Crystals that contain cobalt: volume per atom and elastic constant C13

I run MEAM calculations in LAMMPS 22 Jul 2025 for 13 crystals that contain cobalt, and the table shows the resulting volume per atom and elastic constant C13.

```
crystal,volume per atom (Å³),C13 (GPa)
Fe8Co7Ni (P4/mmm),11.7,193
Mn2FeCo (P4/mmm),11.7,147
Fe2Co2Ni (R3m),11.3,128
Fe2Co7Ni (P3m1),11.2,138
Fe4Co3 (R3),11.5,131
MnCo3 (P4/mmm),11.2,177
FeCo9 (P-6m2),11.1,128
FeCoNi2 (R3m),11.3,99
FeCo2Ni2 (I4/mmm),11.2,208
MnCo3Ni (R3m),11.2,123
Fe2Co3Ni5 (P4/mmm),11.3,166
Fe4Co3Ni (P4/mmm),11.6,191
FeCo8 (I4/mmm),11.2,165
```

Here the elastic constant C13 and the volume per atom seem unrelated, at least in any way the table makes clear. The elastic constant C13 ranges from 99 GPa for FeCoNi2 up to 208 GPa for FeCo2Ni2.